The table lists 17 films with (111) faces together with their work function and mean nearest-neighbour distance, as calculated with PBEsol in VASP 6.6.1.

| crystal | crystal structure | film | work function (eV) | mean nearest-neighbour distance (Å) |
|---|---|---|---|---|
| La3Mg(111) | – | 12 Å, La at the surface | 3.194 | 3.43 |
| YSn3(111) | Cu3Au type | 13.4 Å | 3.976 | 3.14 |
| CaCd3(111) | – | 13 Å, Ca at the surface | 3.406 | 3.13 |
| Mg15Al2Cd3(111) | – | 13 Å, Al at the surface | 3.876 | 3.07 |
| MgZr3(111) | – | 10 Å, Mg at the surface | 4.081 | 3.00 |
| Au(111) | fcc | 9.4 Å | 5.276 | 2.88 |
| ZnAu3(111) | Cu3Au type | 11.6 Å | 5.109 | 2.82 |
| LiAl3(111) | Cu3Au type | 6.9 Å | 4.092 | 2.81 |
| CdAg2Pd(111) | – | 7 Å, Ag at the surface | 4.688 | 2.80 |
| Nb(111) | bcc | 17.9 Å | 3.939 | 2.74 |
| HgPt3(111) | Cu3Au type | 4.6 Å | 5.280 | 2.73 |
| Nb7Ag2(111) | – | 8 Å, Ag at the surface | 4.210 | 2.70 |
| Ir(111) | – | 11 Å, Ir at the surface | 5.665 | 2.68 |
| W(111) | – | 7 Å, W at the surface | 4.354 | 2.59 |
| IrRu2Ge3(111) | – | 14 Å, Ir at the surface | 5.652 | 2.48 |
| NiSi2(111) | fluorite | 9.4 Å | 4.535 | 2.31 |
| CoSi2(111) | fluorite | 9.2 Å | 5.246 | 2.29 |

Where the mean nearest-neighbour distance is larger, the work function is usually smaller. Compare Au(111) with Nb7Ag2(111). The mean nearest-neighbour distance is larger for Au(111) (2.88 Å against 2.70 Å), but the work function of Au(111) is larger (5.276 eV against 4.210 eV). The work function is largest for Ir(111) and smallest for La3Mg(111), with values of 5.665 eV and 3.194 eV.